The table lists the volume per atom, formation energy and density of 10 crystals that contain tungsten, calculated with PBE in VASP 6.6.1.

```
crystal    structure  volume per atom (Å³)  formation energy (eV/atom)  density (g/cm³)
WSiGe2O8        Immm                   9.9                       −1.82             6.76
TiWO4             Pc                  10.3                       −2.33             7.95
TiNbCo9W        P4mm                  11.6                       −0.18            10.16
W2C             Pbcn                  12.6                       −0.06            16.63
MgW2P2O10         P1                  12.8                       −2.03             5.30
NbWO5           Amm2                  13.8                       −2.36             6.14
NbW3Si8         Immm                  13.9                       −0.37             8.64
HfWO5             Pc                  14.2                       −2.66             7.39
TiWSi2         P-6m2                  15.0                       −0.28             7.97
TaW7            Pm-3                  16.7                        0.10            18.27
```

Of all entries, TaW7 reaches the highest density (18.27 g/cm³) and MgW2P2O10 the lowest (5.30 g/cm³). Where the formation energy is higher, the density is usually higher too. MgW2P2O10 and HfWO5 run against this tendency: MgW2P2O10 has the higher formation energy (−2.03 eV/atom against −2.66 eV/atom), yet its density is lower, 5.30 g/cm³ against 7.39 g/cm³. The 5 crystals that contain oxygen have a mean density of 6.71 g/cm³, the others one of 12.33 g/cm³. Slightly large volumes are usual with PBE, and the densities are correspondingly slightly too low.